**Point defects in crystals that contain lead: maximum shift of a host atom and defect formation energy**

Calculated values of maximum shift of a host atom and defect formation energy are given for 7 point defects in crystals that contain lead. All calculations were carried out in CP2K at the PBE level.

| crystal | crystal structure | defect | max. shift of a host atom (Å) | defect formation energy (eV) |
|---|---|---|---|---|
| Li3Pb | Fm-3m | Li-on-Pb antisite, cell of 32 atoms | 0.108 | 1.512 |
| PbTe | rock salt | Pb-on-Te antisite, cell of 32 atoms | 0.016 | 3.011 |
| BaPbF6 | R-3m | Pb interstitial, +1.6% biaxial strain in the (0001) plane, cell of 25 atoms | 2.557 | -2.017 |
| YPbPSe | P4/mmm | Y interstitial, cell of 33 atoms | 0.582 | 2.028 |
| Si4Ge6SnPb | Pm | Pb interstitial, cell of 25 atoms | 2.294 | 3.400 |
| CrPb2O5 | C2/m | Pb vacancy (3-fold site), cell of 31 atoms | 0.906 | 3.965 |
| Ti2SnPb3O9 | Pm | Pb vacancy (site 3 of 3), cell of 29 atoms | 0.533 | 3.915 |

In this table, the defect formation energy does not follow the maximum shift of a host atom in any clear way.

The defect energies are calculated for neutral defects, with atoms exchanged with the pure elements.